Elastic constant C44 and Young's modulus of crystals that contain molybdenum

For 10 crystals that contain molybdenum, the table gives the elastic constant C44 and Young's modulus as calculated in SevenNet at the SevenNet-l3i5 level.

```
crystal      structure  C44 (GPa)  Young's modulus (GPa)
Ca2TiMoO6        Fm-3m       0.54                     16
Mo4SeS7            R3m       8.11                     27
Co2NiMoSi8         R3m      58.48                     86
Al2WMoN4          P3m1      42.00                    157
Ta2Co9Mo           R3m      58.35                    186
MoSiGe          P4/mmm      85.72                    202
Fe5Mo3           Im-3m     122.52                    209
WMoC             I-4m2      63.18                    209
Hf3Mo3Si2C4      P-3m1     120.86                    236
Ti2TaMoCN3        P3m1      57.58                    244
```

The Young's modulus is highest for Ti2TaMoCN3, at 244 GPa, and lowest for Ca2TiMoO6, at 16 GPa. Compared pair by pair, the crystal whose elastic constant C44 is higher usually has the higher Young's modulus too.

MoSiGe and Ti2TaMoCN3 go against this tendency. MoSiGe has the higher elastic constant C44 (85.72 GPa against 57.58 GPa), yet its Young's modulus is lower: 202 GPa against 244 GPa. With an elastic constant C44 of 58.48 GPa for Co2NiMoSi8 and 57.58 GPa for Ti2TaMoCN3, the two are close, yet their Young's moduli differ: 86 GPa against 244 GPa. For the 3 entries that contain carbon, the mean Young's modulus comes to 230 GPa. The other entries average 126 GPa.